This brief covers 10 crystals that contain germanium. Their elastic constant C13, Young's modulus and density, as listed in the table, were calculated with PET-OMat-S in UPET. Unlike the other columns, the mean atomic mass is determined by the formula alone.

```
crystal,structure,mean atomic mass (u),C13 (GPa),Young's modulus (GPa),density (g/cm³)
Ge2TeS,P4/mmm,76.2,9.12,76.24,5.3
WGe3Pb3O12,R3,64.0,16.25,25.38,5.9
Si2Ge3Sn5,R3m,86.8,25.86,63.07,4.9
Si4GeSn5,R3m,77.9,29.75,63.18,4.6
Ge4PbC5,R3m,55.8,44.15,270.78,6.9
Ge5SnN8,R-3m,42.4,64.63,344.61,6.5
Si3Ge3N8,R3,29.6,108.47,307.91,4.6
Mn6GaGe,P4/mmm,59.0,127.22,159.24,8.0
W5Ge3,P6_3/mcm,142.1,143.99,162.52,15.1
Nb4GeC3,P6_3/mmc,60.0,168.11,342.37,7.7
```

Of all entries, the elastic constant C13 is highest for Nb4GeC3, at 168.11 GPa, and lowest for Ge2TeS, at 9.12 GPa. Crystals with a higher elastic constant C13 tend to have a higher Young's modulus as well. W5Ge3 and Ge5SnN8 run against this tendency. The elastic constant C13 of W5Ge3 is higher (143.99 GPa against 64.63 GPa), yet its Young's modulus is lower (162.52 GPa against 344.61 GPa). A further exception concerns Si2Ge3Sn5 and Ge2TeS. Si2Ge3Sn5 has the higher elastic constant C13 (25.86 GPa against 9.12 GPa), yet its Young's modulus (63.07 GPa) is lower than that of Ge2TeS (76.24 GPa).